## Crystals of space group R3m that contain lead: density of states near the Fermi level, volume per atom and band gap

For 15 crystals of space group R3m that contain lead, the table gives the density of states near the Fermi level, volume per atom and band gap as calculated with r2SCAN in VASP 6.6.1. The formula gives the mean atomic mass directly, independent of the calculations.

```
crystal	mean atomic mass (u)	DOS within 0.2 eV of the Fermi level (states/eV per atom)	volume per atom (Å³)	band gap (eV)
Si4Pb	63.91	0.11	23.692	0.0
SiPb3	162.42	0.22	35.893	0.0
SiSn2Pb5	162.69	0.20	37.235	0.0
Ge5Sn4Pb	104.52	0.09	29.506	0.0
GeSnPbC	102.64	0.41	22.715	0.0
PtPbTeS	140.49	0.39	24.481	0.0
SiSn2Pb	118.18	0.09	32.683	0.0
GePb	139.91	0.21	32.063	0.0
Ge2SnPb5C2	132.40	0.38	25.718	0.0
Ge4SnPb4C	125.00	0.19	28.675	0.0
ZrPbPI	114.07	0.61	29.850	0.0
Si3Ge3Pb2C2	74.06	0.18	20.020	0.0
TiNbPb2O6	65.12	0.26	12.861	0.0
ZrNbPb2O6	69.45	0.38	14.064	0.0
Si3Ge3PbC	65.17	0.13	20.054	0.0
```

Where the volume per atom is larger, the mean atomic mass tends to be higher too. SiSn2Pb and PtPbTeS break the tendency. The volume per atom is larger for SiSn2Pb (32.683 Å³, against 24.481 Å³), while the mean atomic mass is lower for SiSn2Pb (118.18 u, against 140.49 u). Likewise, Si4Pb has a larger volume per atom than Si3Ge3Pb2C2 (23.692 Å³ against 20.020 Å³), and still its mean atomic mass of 63.91 u is lower than the 74.06 u we compute for Si3Ge3Pb2C2. SiSn2Pb5 has the largest volume per atom in the table, 37.235 Å³, and TiNbPb2O6 has the smallest volume per atom, 12.861 Å³.